Calculations with MACE-MPA-0 in MACE 0.3.16 gave the bulk modulus, longitudinal speed of sound and Poisson's ratio listed here for 12 crystals that contain zirconium.

\begin{tabular}{lrrrr}
\hline
crystal & structure & bulk modulus (GPa) & longitudinal speed of sound (km/s) & Poisson's ratio \\
\hline
Zr4Zn3SnO12 & Im-3 & 172.47 & 6.70 & 0.3338 \\
ZrNiGe2 & P4/nmm & 116.57 & 5.32 & 0.2452 \\
LaNd3Zr4O14 & R-3m & 166.01 & 6.77 & 0.2813 \\
ZrCoNiSi2 & I-4m2 & 174.86 & 6.83 & 0.2713 \\
ZrGeO4 & P4/nbm & 219.16 & 7.31 & 0.3540 \\
ZrSiPb2O6 & Amm2 & 80.63 & 4.15 & 0.3106 \\
Li4ZrTiO6 & C2 & 113.84 & 7.47 & 0.2397 \\
Li4ZrHfO6 & C2 & 104.30 & 6.02 & 0.2412 \\
ZrTi2N3 & C2/m & 236.96 & 8.20 & 0.2768 \\
ScZrAg6 & P-6m2 & 85.08 & 3.83 & 0.3354 \\
ZrTi2MoSi4 & C2/m & 139.61 & 6.48 & 0.3203 \\
Zr2TiNbSi4 & Pm & 160.50 & 7.29 & 0.2442 \\
\hline
\end{tabular}

The highest longitudinal speed of sound in the table belongs to ZrTi2N3, at 8.20 km/s, and the lowest to ScZrAg6, at 3.83 km/s. Crystals with a higher bulk modulus mostly have a higher longitudinal speed of sound as well. Compare Zr4Zn3SnO12 and Li4ZrTiO6: the bulk modulus is 172.47 GPa for Zr4Zn3SnO12 and 113.84 GPa for Li4ZrTiO6, while the longitudinal speed of sound is 6.70 km/s and 7.47 km/s. So the crystal with the higher bulk modulus here has the lower longitudinal speed of sound. The 4 crystals that contain titanium have a mean longitudinal speed of sound of 7.36 km/s, the others one of 5.87 km/s.